### Maximum zone-centre phonon frequency without LO shift and volume per atom across crystals that contain tellurium

Below are the maximum zone-centre phonon frequency without LO shift and volume per atom of 12 crystals that contain tellurium, each calculated with rVV10 using the unnamed plane-wave code.

| crystal | max. phonon at Γ, no LO shift (cm⁻¹) | volume per atom (Å³) |
|---|---|---|
| ZnPbTe2 (P3m1) | 165.2 | 37.45 |
| Pt2TeSeS2 (P3m1) | 264.6 | 21.81 |
| Te2H3C4NO (P-1) | 3054.6 | 14.60 |
| Sb2Te3 (R-3m) | 155.3 | 34.17 |
| GaTe (C2/m) | 261.2 | 31.36 |
| HgPbTe2 (P3m1) | 127.3 | 42.13 |
| In2Te3 (Cmc2_1) | 173.3 | 35.28 |
| Zr3WTe8 (P-6m2) | 218.6 | 30.42 |
| PtMoTe4 (P-6m2) | 252.7 | 27.01 |
| W4TeS7 (P3m1) | 410.4 | 19.47 |
| GeSnSb4Te8 (R-3m) | 156.3 | 33.30 |
| Ga2Sn2Te5 (P-3m1) | 149.9 | 30.89 |

HgPbTe2 has the largest volume per atom here (42.13 Å³), while Te2H3C4NO has the smallest (14.60 Å³). As a rule, the volume per atom is smaller where the maximum zone-centre phonon frequency without LO shift is higher, with some exceptions. In2Te3 and Ga2Sn2Te5 do not fit the tendency. With 173.3 cm⁻¹ against 149.9 cm⁻¹, In2Te3 has the higher maximum zone-centre phonon frequency without LO shift, while its volume per atom of 35.28 Å³ is larger than the 30.89 Å³ of Ga2Sn2Te5. These calculations do not show whether every one of these crystals can be made, and some exist only on paper.